Calculated values of substitution energy, distance to the site's neighbours and density of states near the Fermi level are given below for 11 point defects in crystals that contain vanadium. All were obtained with r2SCAN using VASP.

```
crystal  crystal structure                      defect  substitution energy (eV)  mean distance to neighbours (Å)  DOS within 0.4 eV of the Fermi level (states/eV per atom)
VC               rock salt  Ti-doped, cell of 32 atoms                      -0.9                             2.10                                                        0.5
HfV2           cubic Laves  Ta-doped, cell of 24 atoms                      -0.5                             3.00                                                        2.0
V                      bcc  Mo-doped, cell of 32 atoms                      -0.3                             2.59                                                        1.5
V2AlC             P6_3/mmc  Si-doped, cell of 32 atoms                       0.0                             2.77                                                        0.5
V5SiB2              I4/mcm   C-doped, cell of 32 atoms                       0.4                             1.88                                                        0.4
Ti2VN3              I4/mmm  Fe-doped, cell of 30 atoms                       1.2                             2.14                                                        0.4
TiVSi4              P2_1/m  Cr-doped, cell of 24 atoms                       1.3                             2.57                                                        0.4
VO2               P4_2/mnm  Mo-doped, cell of 24 atoms                       1.4                             1.93                                                        0.4
VB2                 P6/mmm  Mo-doped, cell of 24 atoms                       1.5                             2.33                                                        0.4
TaV2           cubic Laves  Sc-doped, cell of 24 atoms                       1.7                             3.04                                                        1.5
Nb2VCN2              P-6m2  Bi-doped, cell of 24 atoms                       7.4                             2.37                                                        0.5
```

Crystals with a higher density of states near the Fermi level tend to have a larger distance to the site's neighbours as well. Against this trend, the distance to the site's neighbours of Ti-doped VC (2.10 Å) is smaller than that of Cr-doped TiVSi4 (2.57 Å), even though the density of states near the Fermi level of Ti-doped VC (0.5 states/eV per atom) is higher than that of Cr-doped TiVSi4 (0.4 states/eV per atom).